## Results for crystals of space group Cmm2 that contain sulfur: lattice parameter c, mean nearest-neighbour distance and lattice parameter b

For 14 crystals of space group Cmm2 that contain sulfur, the lattice parameter c, mean nearest-neighbour distance and lattice parameter b were calculated with r2SCAN using the unnamed code. The results are tabulated below.

| crystal | c (Å) | mean nearest-neighbour distance (Å) | b (Å) |
|---|---|---|---|
| SrZrAg2S4 | 4.07 | 2.5884 | 9.4448 |
| YScAg2S4 | 3.97 | 2.5922 | 9.1276 |
| TaAu3Te2S2 | 6.07 | 2.4932 | 8.9168 |
| ZnCd3Te2S2 | 6.06 | 2.5279 | 8.7155 |
| NbAu3Se2S2 | 5.98 | 2.4469 | 8.6225 |
| MgCd3Se2S2 | 5.95 | 2.5269 | 8.4306 |
| ZnCd3Se2S2 | 5.88 | 2.4618 | 8.3522 |
| BeCd3Se2S2 | 5.74 | 2.3367 | 8.1976 |
| TaCu3Se2S2 | 5.57 | 2.3506 | 8.0161 |
| MnCu3Se2S2 | 5.48 | 2.2611 | 7.9193 |
| FeCu3Se2S2 | 5.43 | 2.2792 | 7.8017 |
| Cu2Ag2SO | 4.61 | 1.9655 | 7.7985 |
| NiCu3Se2S2 | 5.37 | 2.2562 | 7.7828 |
| Cu3AsSe2S2 | 5.42 | 2.3036 | 7.6934 |

- Of all entries, YScAg2S4 gave the largest mean nearest-neighbour distance (2.5922 Å) and Cu2Ag2SO the smallest (1.9655 Å).
- Crystals with a larger mean nearest-neighbour distance mostly had a larger lattice parameter b as well.
- Cu3AsSe2S2 and MnCu3Se2S2 went against this tendency. Cu3AsSe2S2 had the larger mean nearest-neighbour distance (2.3036 Å against 2.2611 Å), yet its lattice parameter b (7.6934 Å) was smaller than that of MnCu3Se2S2 (7.9193 Å).